### Tabulated minimum direct gaps for crystals of space group Imm2 that contain sulfur

The minimum direct gaps of 11 crystals of space group Imm2 that contain sulfur were calculated with HSE06 by means of the unnamed code. The values are reported in the table below. The structures used here had previously been relaxed with r2SCAN. No calculation enters the mean atomic mass, which is fixed by the formula of each crystal.

```
crystal    mean atomic mass (u)  minimum direct gap (eV)
Mg5TeSe3S                  51.8                      2.9
Zn2CdS3                    56.6                      2.8
Zn3TeSeS                   72.5                      2.1
Zn5TeSe3S                  72.3                      2.1
MgHg2S3                    86.9                      1.5
BeHg2S3                    84.4                      1.5
Cd3TeSeS                   96.0                      1.4
Cd5TeSe3S                  95.9                      1.3
Cu2GeTeS2                  65.2                      1.2
CdHg2S3                   101.6                      0.9
ZnHg2TeS2                 109.7                      0.7
```

The largest minimum direct gap in the table is found for Mg5TeSe3S (2.9 eV), and the smallest minimum direct gap for ZnHg2TeS2 (0.7 eV). Crystals with a larger minimum direct gap tend to have a lower mean atomic mass. The tendency does not hold for MgHg2S3 and Cu2GeTeS2. Here MgHg2S3 has the larger minimum direct gap (1.5 eV, against 1.2 eV for Cu2GeTeS2), but its mean atomic mass, 86.9 u, is higher than the 65.2 u found for Cu2GeTeS2.